### Crystals of space group Cm that contain selenium: transverse speed of sound, Young's modulus and bulk modulus

The table lists the transverse speed of sound, Young's modulus and bulk modulus of 16 crystals of space group Cm that contain selenium, calculated with SevenNet-l3i5 in SevenNet.

```
crystal         transverse speed of sound (km/s)  Young's modulus (GPa)  bulk modulus (GPa)
Mg3Pb3Se2S4                                2.059                  62.37                  48
Zn4TeSeS2                                  2.080                  54.69                  57
Hf2Sn2SeS7                                 1.968                  49.86                  36
Mg2Sn2SeS3                                 2.112                  47.26                  32
Mg3ZnSe4                                   2.197                  46.30                  47
Mg4TeSeS2                                  2.420                  44.81                  44
Cd6TeSe2S3                                 1.657                  37.86                  47
Cd4TeSeS2                                  1.642                  37.33                  46
Mg3Cd2Te3Se2                               1.745                  35.02                  35
ZnCd4HgTe3Se3                              1.468                  33.56                  38
Cd2Cu2SeS3                                 1.563                  33.35                  57
Mg2Cd3Te4Se                                1.615                  33.21                  35
Ge5Te3SeS                                  1.511                  32.34                  27
ZnCd2Hg3Te3Se3                             1.354                  32.21                  38
ZnCdHg4Te3Se3                              1.316                  32.05                  38
ZnHg5Te3Se3                                1.260                  31.00                  38
```

At 2.420 km/s, Mg4TeSeS2 showed the highest transverse speed of sound of the table. ZnHg5Te3Se3 showed the lowest transverse speed of sound, at 1.260 km/s. Crystals with a higher transverse speed of sound mostly had a higher Young's modulus as well. One exception was Mg4TeSeS2: its transverse speed of sound was higher than that of Mg3Pb3Se2S4 (2.420 km/s against 2.059 km/s), yet its Young's modulus was lower (44.81 GPa against 62.37 GPa). The comparison of Mg3ZnSe4 with Zn4TeSeS2 gave another exception. Mg3ZnSe4 had the higher transverse speed of sound, at 2.197 km/s against 2.080 km/s, and yet its Young's modulus was lower, at 46.30 GPa against 54.69 GPa. The 4 crystals that contain mercury had a mean transverse speed of sound of 1.349 km/s, the others one of 1.881 km/s.

The calculations did not settle whether every crystal listed can be made. Some are known only on paper.